Crystals that contain antimony: c-axis product of resistivity and mean free path, c-axis Drude plasma energy and maximum zone-centre phonon frequency without LO shift

The table lists c-axis product of resistivity and mean free path, c-axis Drude plasma energy and maximum zone-centre phonon frequency without LO shift for 8 crystals that contain antimony. All values were calculated with PBEsol in the unnamed plane-wave code.

| crystal | structure | c-axis product of resistivity and mean free path (×10⁻¹⁶ Ω m²) | c-axis Drude plasma energy (eV) | max. phonon at Γ, no LO shift (cm⁻¹) |
|---|---|---|---|---|
| InCu2Sb | P-6m2 | 14.55 | 6.0 | 234 |
| Mo2SbP | P-6m2 | 7.73 | 5.7 | 409 |
| CuPd2Sb | P3m1 | 19.00 | 4.2 | 229 |
| Lu3Sb2S | P-3m1 | 46.35 | 2.6 | 253 |
| LiZnSb | P4/nmm | 250.31 | 0.8 | 258 |
| Ag2AuSb | P3m1 | 11.99 | 7.4 | 164 |
| In2Ag2SnSb | P-4m2 | 12.45 | 6.5 | 143 |
| CuPdSnSb | P3m1 | 13.00 | 6.0 | 225 |

No crystal in the table exceeds Mo2SbP in maximum zone-centre phonon frequency without LO shift, at 409 cm⁻¹. None falls below In2Ag2SnSb, at 143 cm⁻¹. Crystals with a higher c-axis Drude plasma energy tend to have a lower maximum zone-centre phonon frequency without LO shift. One exception is Mo2SbP. Its c-axis Drude plasma energy is higher than that of Lu3Sb2S, 5.7 eV against 2.6 eV. Yet its maximum zone-centre phonon frequency without LO shift is higher, 409 cm⁻¹ against 253 cm⁻¹.